## Degree of spin polarisation near the Fermi level, net spin moment per atom and density of states near the Fermi level of crystals of space group R-3m: calculated values

Below, 15 crystals of space group R-3m are listed together with their degree of spin polarisation near the Fermi level, net spin moment per atom and density of states near the Fermi level, which were obtained from PBEsol calculations in FLEUR MaX-R8.1.

| crystal | degree of spin polarisation (%) | net moment per atom (μB) | DOS within 0.2 eV of the Fermi level (states/eV per atom) |
|---|---|---|---|
| Mn3Fe4 | 42 | 1.562 | 1.106 |
| Fe2Ni3 | 44 | 1.333 | 1.227 |
| Fe3Sn2 | 11 | 1.191 | 0.555 |
| MgMn2Ni4Si | 23 | 1.002 | 0.652 |
| Mn2ZnNi4Si | 23 | 0.988 | 0.629 |
| MnNi2Pt | 2 | 0.975 | 1.534 |
| Mn2Ni4HgSi | 15 | 0.974 | 0.628 |
| MnNiTe2 | 14 | 0.827 | 0.517 |
| CoNiPt2 | 60 | 0.763 | 1.125 |
| Co3Cu4 | 62 | 0.668 | 0.917 |
| Li2MgMnPd4 | 3 | 0.557 | 0.249 |
| NiPt | 63 | 0.495 | 1.480 |
| Fe2PI | 42 | 0.484 | 0.953 |
| NiAg | 46 | 0.133 | 0.992 |
| Zn4CdCoAu2 | 16 | 0.095 | 0.389 |

The net spin moment per atom does not follow the degree of spin polarisation near the Fermi level in any clear way here. The net spin moment per atom ranges from 0.095 μB for Zn4CdCoAu2 to 1.562 μB for Mn3Fe4. The 4 crystals that contain iron have a mean net spin moment per atom of 1.143 μB. For the others, the mean is 0.680 μB. These calculations do not establish that all of the crystals can be made. Some of them exist only on paper.